## Crystals that contain niobium: Fermi velocity and density

Calculations with LDA in VASP give the Fermi velocity and density of the 10 crystals that contain niobium shown in the table.

| crystal | structure | mean Fermi velocity (×10⁵ m/s) | density (g/cm³) |
|---|---|---|---|
| NbVC2 | P4/mmm | 5.19 | 7.070 |
| NbCrSiC | Pmm2 | 2.41 | 6.493 |
| Nb2BC | R-3m | 4.95 | 7.648 |
| Nb3Mo | Fm-3m | 6.12 | 9.430 |
| NbMo2 | I4/mmm | 7.62 | 9.966 |
| NbAs | NiAs type | 2.62 | 8.091 |
| NbMo3 | P2/m | 7.42 | 10.129 |
| NbO2 | fluorite | 2.00 | 7.000 |
| ZrNbCN | P4/mmm | 7.97 | 7.741 |
| TiNb2 | CdI2 type | 2.78 | 7.659 |

Of all entries, NbMo3 has the highest density (10.129 g/cm³) and NbCrSiC the lowest (6.493 g/cm³). Crystals with a higher density tend to have a higher Fermi velocity as well.

An exception: NbAs has a higher density than NbVC2 (8.091 g/cm³ and 7.070 g/cm³), but the Fermi velocity of NbAs, 2.62 ×10⁵ m/s, is lower than that of NbVC2, 5.19 ×10⁵ m/s. Likewise, Nb3Mo has a higher density than ZrNbCN, 9.430 g/cm³ against 7.741 g/cm³, while the Fermi velocity of Nb3Mo is lower than that of ZrNbCN, 6.12 ×10⁵ m/s against 7.97 ×10⁵ m/s.